Using VASP with PBEsol, we obtained the maximum gap near the Fermi level, distance to the site's neighbours and change in volume per atom of 7 point defects in crystals that contain sulfur, listed below.

```
crystal,crystal structure,defect,max. gap near the Fermi level (eV),mean distance to neighbours (Å),change in volume (%)
Zn2HgS3,P3m1,"Se-doped, cell of 36 atoms",0.2,2.555,0.8
ZnGeCS,I2_12_12_1,"Se-doped, cell of 32 atoms",0.4,2.441,1.0
MgCd2S3,Pmn2_1,8.33% Sb,0.6,2.731,2.6
Mg3Zn3Se4S2,P-4m2,8.33% Fe,0.8,2.373,-0.1
ZnHgSeSO8,Pm,"F-doped, cell of 24 atoms",1.6,2.209,4.1
ZnS,R3m,5.56% Cu,1.8,2.267,-0.8
Zn3Al2S6,R3,16.7% P,2.6,2.326,0.4
```

Zn3Al2S6 with 16.7% P shows the largest maximum gap near the Fermi level in the table, at 2.6 eV, while Se-doped Zn2HgS3 shows the smallest, at 0.2 eV. The maximum gap near the Fermi level and the distance to the site's neighbours broadly move in opposite directions: where the maximum gap near the Fermi level is larger, the distance to the site's neighbours is mostly smaller. Compare Zn3Al2S6 with 16.7% P and F-doped ZnHgSeSO8: the maximum gap near the Fermi level is larger for Zn3Al2S6 with 16.7% P (2.6 eV against 1.6 eV), while the distance to the site's neighbours of Zn3Al2S6 with 16.7% P is larger (2.326 Å against 2.209 Å).